Here we consider 11 crystals that contain mercury and report their density, formation energy and volume per atom, which were calculated at the PBE level with Quantum ESPRESSO 7.5. Unlike the other columns, the mean atomic mass is fixed by the formula and needs no calculation.

```
crystal             density (g/cm³)  formation energy (eV/atom)  volume per atom (Å³)  mean atomic mass (u)
Cd5HgTeSe2S3 (Pm)               5.5                     -0.5082                29.033                  95.4
ZnHgTeS (R3m)                   6.3                     -0.2958                28.067                 106.4
HgPbTe2 (P3m1)                  6.5                     -0.1802                42.367                 165.7
ScHgC2 (P4/nmm)                 6.7                      0.2915                16.736                  67.4
Na4Tl3Hg (P-4m2)                6.9                     -0.1568                27.352                 113.2
BeHg2Te2Se (I-4m2)              6.9                     -0.1887                29.754                 124.1
MnHgPb2O4 (P4/mmm)              8.3                     -1.0962                18.311                  91.7
LiHg (CsCl type)                9.3                     -0.3822                18.620                 103.8
Hg2O (Pn-3m)                    9.4                      0.0853                24.466                 139.1
Nb6HgSn (Pm-3)                  9.7                     -0.0069                18.725                 109.6
HgRu3C (Pm-3m)                 12.4                      0.3777                13.791                 103.2
```

On the whole, the volume per atom is larger where the mean atomic mass is higher, although the trend is not strict. Among the departures from this tendency is Nb6HgSn. Its mean atomic mass of 109.6 u exceeds the 95.4 u of Cd5HgTeSe2S3, whereas its volume per atom (18.725 Å³) is smaller than the 29.033 Å³ found for Cd5HgTeSe2S3. Likewise, Hg2O has a higher mean atomic mass than ZnHgTeS (139.1 u and 106.4 u, respectively), but the volume per atom of Hg2O is smaller: 24.466 Å³, compared with 28.067 Å³ for ZnHgTeS.